Results for point defects in crystals that contain silicon: distance to the site's neighbours and substitution energy

For each of 13 point defects in crystals that contain silicon, we calculated the distance to the site's neighbours and substitution energy with PET-MAD-S 1.6, using UPET 0.3.1, and the results are collected in the table below.

```
crystal	crystal structure	defect	mean distance to neighbours (Å)	substitution energy (eV)
ZnSiN2	R3m	B-doped, cell of 28 atoms	1.41	1.7
Si6Ge	R3m	C-doped, cell of 42 atoms	1.99	1.2
Si2GeC	P6_3mc	N-doped, cell of 32 atoms	2.07	0.3
Si4SnC5	P3m1	Sb-doped, cell of 40 atoms	2.09	3.2
Si5Ge	Cm	P-doped, cell of 36 atoms	2.36	-0.2
FeSi	CsCl type	As-doped, cell of 32 atoms	2.38	2.2
Si5Ge9	R3m	P-doped, cell of 42 atoms	2.41	0.4
SiGe7	Amm2	Al-doped, cell of 32 atoms	2.45	-0.1
LaCuSi	P6_3/mmc	Ga-doped, cell of 24 atoms	2.49	0.6
SiGe2Sn	P3m1	In-doped, cell of 36 atoms	2.58	0.0
Zr2HfTiSi4	Pm	W-doped, cell of 32 atoms	2.65	2.1
Si3Ge3SnC	Pmm2	Bi-doped, cell of 32 atoms	2.65	0.8
TiSi	Cmmm	Hf-doped, cell of 32 atoms	2.83	0.4
```

Of all the crystals in the table, Hf-doped TiSi has the largest distance to the site's neighbours, at 2.83 Å, and B-doped ZnSiN2 the smallest distance to the site's neighbours, at 1.41 Å. In this table the substitution energy and the distance to the site's neighbours show no clear relation to each other. All defects considered here are neutral, and their energies refer to atoms exchanged with the pure elements.